The values in this table are density of states near the Fermi level, surface energy and work function for 18 films with (10-10) faces, calculated in GPAW 26.7.0 at the PBE level.

```
crystal         crystal structure    film  DOS within 0.2 eV of the Fermi level (states/eV per atom)  surface energy (J/m²)  work function (eV)
CoRh(10-10)                  R-3m   3.8 Å                                                        1.6                   2.20                4.71
NiCu(10-10)                  R-3m   5.8 Å                                                        1.1                   1.90                4.71
ZnCo(10-10)                P6/mmm  15.5 Å                                                        0.8                   1.31                4.55
TiTaB2(10-10)                R-3m   3.7 Å                                                        0.7                   2.93                3.30
Nb2C(10-10)             CdI2 type  16.3 Å                                                        0.6                   3.06                3.23
TiMoN2(10-10)               P-3m1   7.4 Å                                                        0.6                   1.97                4.22
Ti2CN(10-10)                P-3m1  10.4 Å                                                        0.6                   2.37                2.99
W2MoN3(10-10)               P-62m  17.2 Å                                                        0.6                   1.94                4.57
Ta2NbN3(10-10)              P-62m   8.9 Å                                                        0.5                   3.12                4.45
FeBC(10-10)                P6_3mc   4.7 Å                                                        0.5                   1.64                4.68
TiCrSe2(10-10)              P-3m1  12.7 Å                                                        0.5                   0.44                4.44
Mg5In(10-10)                P-62m  19.2 Å                                                        0.5                   0.72                3.46
Mg2Zn(10-10)                P-62m   9.3 Å                                                        0.4                   0.68                3.59
GaSn(10-10)             NiAs type  15.3 Å                                                        0.4                   0.40                4.09
PdTe2(10-10)            CdI2 type  14.2 Å                                                        0.4                   0.35                4.79
LiAg(10-10)             NiAs type  12.7 Å                                                        0.4                   0.65                3.37
WSiC2(10-10)               P6_3mc  10.8 Å                                                        0.3                   1.52                4.31
HfSi(10-10)             NiAs type  12.9 Å                                                        0.3                   1.34                4.48
```

In this table there is no clear relation between the work function and the surface energy. PdTe2(10-10) has the largest work function, at 4.79 eV, while Ti2CN(10-10) has the smallest, at 2.99 eV.